Calculated degree of spin polarisation near the Fermi level, density of states near the Fermi level and maximum atomic spin moment of crystals of three elements

Here we collect the degree of spin polarisation near the Fermi level, density of states near the Fermi level and maximum atomic spin moment of 16 crystals of three elements. The values come from calculations with LDA, run in FLEUR MaX-R8.1. These calculations start from structures relaxed beforehand with r2SCAN. The mean atomic mass is not a calculated result. It follows from the formula.

| crystal | structure | mean atomic mass (u) | degree of spin polarisation (%) | DOS within 0.2 eV of the Fermi level (states/eV per atom) | max. spin moment of an atom (μB) |
|---|---|---|---|---|---|
| Fe2NiPt5 | I4/mmm | 143.22 | 54.0 | 1.187 | 3.074 |
| FeNiPt2 | P4/mmm | 126.17 | 55.5 | 1.041 | 3.027 |
| MnFeBi | P-62m | 106.59 | 38.4 | 0.991 | 3.433 |
| NbCo2Pt | Heusler | 101.46 | 50.7 | 1.496 | 0.403 |
| Co2NiPt | Pmmm | 92.91 | 68.6 | 1.182 | 1.711 |
| VPtSi | half-Heusler | 91.37 | 82.8 | 0.925 | 0.860 |
| Fe2NiPt | Pmmm | 91.37 | 39.3 | 0.734 | 2.645 |
| Cr2SbTe | P-6m2 | 88.34 | 34.0 | 0.632 | 3.157 |
| CoNiSe2 | R-3m | 68.89 | 53.0 | 1.013 | 0.473 |
| NbCo6Mo | P4/mmm | 67.81 | 7.8 | 1.205 | 0.815 |
| TaCrN2 | P4/mmm | 65.24 | 3.1 | 0.470 | 2.247 |
| MnFeAs | P-62m | 61.90 | 66.3 | 0.779 | 2.921 |
| NbAlCo2 | Heusler | 59.44 | 1.4 | 0.797 | 0.790 |
| TiAlFe2 | Heusler | 46.63 | 60.9 | 0.986 | 0.522 |
| MgVN2 | P6_3/mmc | 25.82 | 11.2 | 0.602 | 0.298 |
| VAlO3 | cubic perovskite | 25.18 | 100.0 | 0.598 | 2.114 |

The degree of spin polarisation near the Fermi level ranges from 1.4 % for NbAlCo2 to 100.0 % for VAlO3. The density of states near the Fermi level and the degree of spin polarisation near the Fermi level appear unrelated in this table. Co2NiPt and NbCo6Mo have nearly the same density of states near the Fermi level, 1.182 states/eV per atom and 1.205 states/eV per atom. Their degree of spin polarisation near the Fermi level differs clearly: 68.6 % against 7.8 %.